The elastic constant C44 and density of states near the Fermi level of 6 crystals of space group P-6m2 are given in the table below. None of these values is measured: each was calculated with PBE in Quantum ESPRESSO.

```
crystal   C44 (GPa)  DOS within 0.2 eV of the Fermi level (states/eV per atom)
Nb3CN2          157                                                      0.415
Nb2MoCN2        185                                                      0.322
Ti2BrN           62                                                      0.654
TiNbN2          140                                                      0.465
ScV2BrN2         31                                                      0.755
Nb2CO           161                                                      0.124
```

Broadly speaking, the elastic constant C44 falls as the density of states near the Fermi level rises, though there are some exceptions. Nb2MoCN2 and Nb2CO are a case where the tendency fails, since Nb2MoCN2 has the higher density of states near the Fermi level (0.322 states/eV per atom compared with 0.124 states/eV per atom) but an elastic constant C44 that is higher (185 GPa compared with 161 GPa). The 3 crystals that contain carbon have a mean elastic constant C44 of 168 GPa, whereas the others have a mean of 78 GPa.